The table lists the maximum atomic spin moment, mean nearest-neighbour distance and formation energy of 11 crystals that contain iron, as calculated at the PBEsol level with the unnamed plane-wave code. The mean atomic mass was determined from the formula of each crystal, not from the calculations.

| crystal | structure | mean atomic mass (u) | max. spin moment of an atom (μB) | mean nearest-neighbour distance (Å) | formation energy (eV/atom) |
|---|---|---|---|---|---|
| FePdPb4 | I422 | 165 | 2.613 | 2.9054 | 0.069 |
| MnFePt6 | I4/mmm | 160 | 3.692 | 2.7297 | -0.250 |
| Mn2Fe3Pd7 | Fmmm | 85 | 3.599 | 2.6517 | -0.043 |
| Cs4Fe2S5 | Cm | 73 | 2.941 | 2.6028 | -0.724 |
| NdFeAsO | P4/nmm | 73 | 2.849 | 2.2828 | -1.800 |
| V3Fe3Co2 | P-4m2 | 55 | 2.271 | 2.4324 | -0.096 |
| CrFe3Si4 | R3 | 41 | 0.627 | 2.2621 | -0.554 |
| LaFe3O6 | P3m1 | 40 | 3.759 | 1.9931 | -1.394 |
| FeB | Pnma | 33 | 1.131 | 1.9530 | -0.457 |
| Fe3PO7 | R3m | 28 | 3.695 | 1.7398 | -1.476 |
| FeSO4F | C2/c | 24 | 3.837 | 1.6149 | -1.503 |

Of all entries, FePdPb4 has the largest mean nearest-neighbour distance and FeSO4F the smallest, with 2.9054 Å and 1.6149 Å respectively. The mean atomic mass and the mean nearest-neighbour distance are found to rise together in most cases. Not every pair fits. For NdFeAsO the mean atomic mass is 73 u and the mean nearest-neighbour distance is 2.2828 Å. For V3Fe3Co2 they are 55 u and 2.4324 Å. The mean nearest-neighbour distance of NdFeAsO is smaller, although its mean atomic mass is higher.